**Results for crystals that contain zirconium: mean nearest-neighbour distance, density and formation energy**

Here you find 6 crystals that contain zirconium. For each of them, the mean nearest-neighbour distance, density and formation energy were calculated with PBE in VASP, and the table shows the results. The calculations say nothing about whether each of these crystals can be made. Some of them have so far existed only on paper.

| crystal | structure | mean nearest-neighbour distance (Å) | density (g/cm³) | formation energy (eV/atom) |
|---|---|---|---|---|
| Ca2ZrHfS6 | R3 | 2.6001 | 3.770 | −1.718 |
| Zr2HfNbO8 | I-4 | 2.0318 | 7.080 | −3.163 |
| ZrNb5N6 | P-3m1 | 2.2154 | 8.055 | −1.125 |
| Zr3HfCu2 | P2/m | 2.8441 | 8.296 | −0.147 |
| Zr2HfTiN4 | Pmm2 | 2.2207 | 8.422 | −1.665 |
| ZrHfPb2O6 | Cm | 2.1239 | 8.735 | −2.547 |

If you sort the crystals by density, the formation energy column shows no clear pattern. A close density does not mean a close formation energy. For Zr3HfCu2, the density is 8.296 g/cm³ and the formation energy −0.147 eV/atom, for Zr2HfTiN4 the density is 8.422 g/cm³ and the formation energy −1.665 eV/atom. Of all crystals in the table, ZrHfPb2O6 has the highest density (8.735 g/cm³), and Ca2ZrHfS6 has the lowest density (3.770 g/cm³).